## Films that contain sulfur, band gap, electron affinity and ionisation energy from calculation

The table lists the band gap, electron affinity and ionisation energy of 16 films that contain sulfur, calculated with r2SCAN+rVV10 in VASP. Structural relaxation was performed with PBE before the property calculations.

| crystal | crystal structure | film | band gap (eV) | electron affinity (eV) | ionisation energy (eV) |
|---|---|---|---|---|---|
| Ti2SO3(100) | – | 9 Å, S at the surface | 0.351 | 6.2 | 6.6 |
| Sn3S2O4(100) | – | 7 Å, S at the surface | 0.609 | 5.8 | 6.4 |
| GeSnS2(010) | Cm | 7.9 Å | 1.202 | 3.8 | 5.0 |
| In2S3(0001) | R-3c | 11.9 Å | 1.234 | 5.9 | 7.1 |
| SnPbSeS(11-20) | R3m | 8.5 Å | 1.241 | 3.5 | 4.7 |
| Pb5TeS4(110) | C2/m | 8.2 Å | 1.387 | 3.4 | 4.8 |
| SnPb4SeS4(100) | I4mm | 8.5 Å | 1.402 | 3.4 | 4.8 |
| MgS(10-10) | P6_3mc | 3.5 Å | 1.498 | 3.4 | 4.9 |
| Pb2SeS(11-20) | R-3m | 8.6 Å | 1.522 | 3.4 | 4.9 |
| KSbS2(001) | C2/c | 8.9 Å | 1.645 | 3.2 | 4.8 |
| ZnAlInS4(11-20) | R3m | 9.9 Å | 1.694 | 4.3 | 6.0 |
| Cd2SeS(11-20) | R3m | 8.6 Å | 1.865 | 4.3 | 6.1 |
| Zn4TeSe2S(11-20) | P3m1 | 8.2 Å | 2.309 | 3.5 | 5.8 |
| Ca3Se2S(11-20) | P-6m2 | 10.2 Å | 2.528 | 2.3 | 4.9 |
| Zn4SeS3(010) | Cm | 9.8 Å | 2.635 | 3.6 | 6.2 |
| Si2SO3(001) | – | 7 Å, S at the surface | 3.303 | 4.1 | 7.4 |

Ti2SO3(100) has the largest electron affinity in the table (6.2 eV), and Ca3Se2S(11-20) has the smallest electron affinity (2.3 eV). Crystals with a larger electron affinity tend to have a higher ionisation energy. For SnPbSeS(11-20) and Ca3Se2S(11-20) the trend does not hold: SnPbSeS(11-20) has the larger electron affinity (3.5 eV, 2.3 eV for Ca3Se2S(11-20)), and its ionisation energy of 4.7 eV is lower than the 4.9 eV of Ca3Se2S(11-20). Crystals that contain oxygen (3 in total) show a mean electron affinity of 5.4 eV, compared with 3.7 eV for the others.